# Results for point defects in crystals that contain phosphorus: substitution energy and distance to the site's neighbours

The table lists 12 point defects in crystals that contain phosphorus with their substitution energy and distance to the site's neighbours. All values were calculated with r2SCAN in the unnamed plane-wave code.

```
crystal      crystal structure                      defect  substitution energy (eV)  mean distance to neighbours (Å)
MoP                    WC type  Sb-doped, cell of 36 atoms                       5.5                            2.618
GaP                zinc blende  Br-doped, cell of 32 atoms                       2.8                            2.759
Al2Ga4P5N                   C2  Si-doped, cell of 36 atoms                       1.9                            1.825
YP5                     P2_1/m  Ca-doped, cell of 36 atoms                       1.4                            3.041
Cu3PSe4                 Pmn2_1  Hg-doped, cell of 32 atoms                       1.1                            2.680
Al5In2As4P3                R3m  Sb-doped, cell of 42 atoms                       0.8                            2.657
GaAlP2                     R3m  In-doped, cell of 28 atoms                       0.5                            2.554
AlIn4Sb2P3                 R3m  Te-doped, cell of 30 atoms                       0.3                            2.817
Zn2CdSb2P4               P-42m  Ga-doped, cell of 36 atoms                       0.2                            2.509
HgPt5P                  P4/mmm  Au-doped, cell of 28 atoms                       0.1                            2.900
ZnSnP2                   I-42d  Lu-doped, cell of 40 atoms                      −0.9                            2.627
Ga6PN5                      Cm   O-doped, cell of 24 atoms                      −1.1                            2.056
```

The data give no clear trend between the substitution energy and the distance to the site's neighbours. Of the crystals in the table, 4 contain gallium. They average 2.298 Å in distance to the site's neighbours. The remaining crystals average 2.731 Å. Ca-doped YP5 has the largest distance to the site's neighbours in the table, 3.041 Å. Si-doped Al2Ga4P5N has the smallest, 1.825 Å. We consider neutral defects only. Their energies assume that atoms are exchanged with the pure elements.